## Crystals that contain scandium: band gap and effective hole mass

Listed are 7 crystals that contain scandium together with their band gap and effective hole mass. The numbers come from calculations with PBE, run in GPAW. Structures were relaxed with PBEsol first, and the properties were then calculated on those fixed structures with a different method. Keep in mind that the mean atomic mass is simply worked out from the formula and is not an output of the calculations.

```
crystal	structure	band gap (eV)	hole mass (mₑ)	mean atomic mass (u)
LaScO3	P3m1	3.591	2.0	46.4
NaScTi2O6	P4/mmm	1.485	1.2	26.0
ScInN2	R-3m	1.902	0.4	46.9
LuScO3	P-3m1	3.623	0.9	53.6
ScTaO4	Cmmm	2.624	2.1	48.3
Sc5AlN6	P-6m2	0.790	0.4	28.0
YScAl2N4	Pmm2	0.813	0.4	30.5
```

As a rough rule in this set, the larger the band gap, the higher the mean atomic mass, with some pairs breaking the pattern. Compare LaScO3 with ScInN2. The band gap is 3.591 eV for LaScO3 and 1.902 eV for ScInN2, so LaScO3 has the larger band gap. Even so, its mean atomic mass is lower: 46.4 u against 46.9 u. The 4 crystals that contain oxygen have a mean band gap of 2.831 eV. The others average 1.168 eV.